# Elastic constant C11, maximum zone-centre phonon frequency without LO shift and elastic constant C44 of crystals of space group P3m1

Here we list elastic constant C11, maximum zone-centre phonon frequency without LO shift and elastic constant C44 for 19 crystals of space group P3m1. The calculations used PET-MAD-S 1.6 and were run in UPET 0.3.1. Unlike the other values, the mean atomic mass does not come from the calculations. It is fixed by the formula.

```
crystal       C11 (GPa)  max. phonon at Γ, no LO shift (cm⁻¹)  mean atomic mass (u)  C44 (GPa)
Si6SnC9          304.36                                1239.3                  24.7       12.3
GaBN2            403.60                                1069.7                  27.1      119.5
TaSi5C6          426.22                                 878.1                  32.8      112.8
Zn2BeS3          139.40                                 606.7                  39.3       37.6
Ga5BAs2N4        238.92                                 868.1                  47.1       63.5
CsKHfF6           43.08                                 570.4                  51.6        9.0
CdCu3S4          101.70                                 330.8                  53.9       13.2
MgCu3Se2S2        98.80                                 365.9                  54.6       14.2
Si6Ge9Sn         130.92                                 470.9                  58.8       35.6
SiGe11           121.38                                 383.6                  68.9       33.4
Si2Ge2PbC        151.31                                 768.1                  70.1       39.0
Zn4TeSe2S         98.30                                 304.1                  72.4       24.9
SrHfS3            71.74                                 353.8                  72.5       41.2
Sn5PbC6          238.97                                 633.3                  72.7       68.7
ZrHfCN           440.26                                 690.2                  73.9      105.7
TaWMoN3          479.32                                 543.2                  83.8       56.1
Mg4Hg2Te3Se3      61.54                                 312.8                  93.2       12.1
Zn3HgTe2Se2       75.22                                 216.9                 101.2       18.3
InAg9SnBi         94.91                                 136.2                 117.8       15.0
```

The highest elastic constant C44 belongs to GaBN2 (119.5 GPa). The lowest elastic constant C44 belongs to CsKHfF6 (9.0 GPa). In most cases, the elastic constant C11 is higher where the elastic constant C44 is higher. This is a tendency, not a rule. The trend does not hold for SrHfS3 and Si6SnC9. Elastic constant C44: 41.2 GPa for SrHfS3, 12.3 GPa for Si6SnC9. Elastic constant C11: 71.74 GPa for SrHfS3, 304.36 GPa for Si6SnC9. So SrHfS3 has the higher elastic constant C44, but its elastic constant C11 is lower. 4 crystals in the table contain nitrogen. Their mean elastic constant C44 is 86.2 GPa, against 32.5 GPa for the rest. Compare Si6SnC9 (elastic constant C44 12.3 GPa, elastic constant C11 304.36 GPa) with Mg4Hg2Te3Se3 (elastic constant C44 12.1 GPa, elastic constant C11 61.54 GPa). The elastic constant C44 is close, the elastic constant C11 is clearly different.

Some of these crystals exist only on paper. The calculations do not show which ones can be made.